Point defects in crystals that contain aluminium: change in volume per atom and substitution energy

The table lists change in volume per atom and substitution energy for 13 point defects in crystals that contain aluminium. All values were calculated with SevenNet-l3i5+D3(BJ) in SevenNet 0.13.0.

\begin{tabular}{lrrrr}
\hline
crystal & crystal structure & defect & change in volume (\%) & substitution energy (eV) \\
\hline
La2YAlO6 & R-3 & Lu-doped, cell of 40 atoms & -0.85 & -0.72 \\
Al4TeSe2S & P3m1 & Bi-doped, cell of 32 atoms & -0.17 & 2.32 \\
Al3Ga2InP6 & Cm & Zn-doped, cell of 36 atoms & -0.12 & 0.60 \\
TaAlFe2 & Heusler & Co-doped, cell of 32 atoms & -0.04 & -0.03 \\
Al2Ru & Fddd & Ga-doped, cell of 48 atoms & 0.04 & 0.40 \\
Al2In5P7 & R3m & Ga-doped, cell of 42 atoms & 0.04 & 0.39 \\
Al2B3N5 & Cm & Zn-doped, cell of 30 atoms & 0.24 & 3.02 \\
Al2GaInN4 & Pm & Mg-doped, cell of 32 atoms & 1.15 & 0.66 \\
YScAlN3 & Cm & Zr-doped, cell of 24 atoms & 1.20 & 0.52 \\
Al2Ga3InN6 & P3m1 & Hg-doped, cell of 48 atoms & 1.60 & 4.32 \\
AlGa2SbP2 & Imm2 & Pb-doped, −2.25\% biaxial strain in the (001) plane, cell of 30 atoms & 1.80 & 1.28 \\
AlClO & Pmmn & N-doped, cell of 24 atoms & 2.19 & 4.63 \\
Al2O3 & C2/m & Hg-doped, cell of 30 atoms & 4.63 & 8.93 \\
\hline
\end{tabular}

A larger change in volume per atom mostly goes with a higher substitution energy. Compare Zr-doped YScAlN3 and Bi-doped Al4TeSe2S. For Zr-doped YScAlN3, the change in volume per atom is 1.20 %, for Bi-doped Al4TeSe2S it is -0.17 %. So the change in volume per atom of Zr-doped YScAlN3 is larger. But the substitution energy of Zr-doped YScAlN3, 0.52 eV, is lower than that of Bi-doped Al4TeSe2S, 2.32 eV. 3 crystals contain oxygen. Their mean change in volume per atom is 1.99 %. For the others it is 0.57 %. The defects are neutral. Their energies are for atoms exchanged with the pure elements.